Table of formation energy, density and mean nearest-neighbour distance for crystals that contain tungsten

This table reports calculated formation energy, density and mean nearest-neighbour distance for 12 crystals that contain tungsten. The calculations were made with PBE+D3(BJ) in VASP. I obtained the mean atomic mass from the formula, not from the calculations.

| crystal | formation energy (eV/atom) | density (g/cm³) | mean nearest-neighbour distance (Å) | mean atomic mass (u) |
|---|---|---|---|---|
| WMoS4 (P-3m1) | −0.9773 | 6.51 | 2.40 | 68.01 |
| WS2 (R3m) | −0.9467 | 7.90 | 2.41 | 82.65 |
| NbW2MoS8 (P-6m2) | −1.0057 | 6.38 | 2.42 | 67.75 |
| TaW3S8 (P-6m2) | −0.9908 | 7.72 | 2.42 | 82.41 |
| W3MoSe4S4 (Pm) | −0.7701 | 8.12 | 2.45 | 90.97 |
| NbW3Se4S4 (R3m) | −0.8139 | 8.11 | 2.45 | 90.71 |
| Ta2W2Se7S (Cm) | −0.7180 | 8.95 | 2.53 | 109.54 |
| W3MoSe8 (P6_3/mmc) | −0.5863 | 8.92 | 2.53 | 106.60 |
| W2Mo2Te5S3 (Pm) | −0.4297 | 8.14 | 2.53 | 107.81 |
| HfW3Te2Se6 (Pmm2) | −0.5176 | 9.25 | 2.60 | 121.59 |
| HfWMo2Te8 (Pm) | −0.2802 | 8.78 | 2.76 | 131.25 |
| ZrWTe4 (P2_1/m) | −0.4259 | 8.18 | 2.81 | 130.91 |

The table shows a general trend of higher mean atomic masses in crystals with higher densities. Compared with HfWMo2Te8, Ta2W2Se7S has a higher density, 8.95 g/cm³ against 8.78 g/cm³. Its mean atomic mass, however, is lower: 109.54 u for Ta2W2Se7S and 131.25 u for HfWMo2Te8.